The table below lists the density, Fermi velocity and mean nearest-neighbour distance of 7 crystals with the Heusler structure, calculated with mBEEF in VASP.

\begin{tabular}{lrrr}
\hline
crystal & density (g/cm³) & mean Fermi velocity (×10⁵ m/s) & mean nearest-neighbour distance (Å) \\
\hline
TaW2Mo & 17.0 & 8.171 & 2.74 \\
TaNbW2 & 16.4 & 7.682 & 2.76 \\
TiTaW2 & 15.6 & 5.542 & 2.74 \\
MnCo2Ge & 9.0 & 5.215 & 2.45 \\
CrCo2Ge & 8.9 & 3.036 & 2.45 \\
TiCo2Ge & 8.2 & 4.509 & 2.51 \\
LiCo2Ge & 7.9 & 5.950 & 2.38 \\
\hline
\end{tabular}

Among the entries, TaNbW2 has the largest mean nearest-neighbour distance, at 2.76 Å, and LiCo2Ge has the smallest mean nearest-neighbour distance, at 2.38 Å. As a rule, though not without exceptions, a higher density is accompanied by a larger mean nearest-neighbour distance. A counterexample is provided by MnCo2Ge and TiCo2Ge. The former has the higher density, 9.0 g/cm³ as opposed to 8.2 g/cm³, but the smaller mean nearest-neighbour distance, 2.45 Å as opposed to 2.51 Å.